Calculated values of Young's modulus, bulk modulus and formation energy for crystals that contain titanium

I computed the Young's modulus, bulk modulus and formation energy of 8 crystals that contain titanium at the PET-OMAD-S level with UPET, and the table below summarizes the values. The mean atomic mass in the table is not a result of the calculations but follows directly from the chemical formula.

| crystal | structure | Young's modulus (GPa) | bulk modulus (GPa) | formation energy (eV/atom) | mean atomic mass (u) |
|---|---|---|---|---|---|
| TiN | rock salt | 417.11 | 283 | −1.967 | 30.94 |
| Ti2NbN3 | I4/mmm | 367.75 | 259 | −1.694 | 38.44 |
| TiTaNbCN2 | Pm | 346.10 | 254 | −1.032 | 60.29 |
| TiAgIr2 | P4/mmm | 311.47 | 242 | −0.312 | 135.04 |
| ZrHf2TiN4 | Cm | 358.28 | 239 | −1.935 | 69.01 |
| Ti3Si5C8 | P-4 | 209.74 | 190 | −0.084 | 23.76 |
| HfTiC | R3m | 157.13 | 128 | −0.685 | 79.46 |
| Ti2Ge2SeS | P4mm | 175.48 | 117 | −0.919 | 58.67 |

As a rule, though with some exceptions, I find a lower formation energy for crystals whose Young's modulus is higher. This does not hold for TiAgIr2 and Ti2Ge2SeS. Although the Young's modulus of TiAgIr2 is higher (311.47 GPa compared with 175.48 GPa), its formation energy of −0.312 eV/atom is higher than the −0.919 eV/atom of Ti2Ge2SeS. The lowest formation energy in this set is that of TiN (−1.967 eV/atom), and the highest is that of Ti3Si5C8 (−0.084 eV/atom).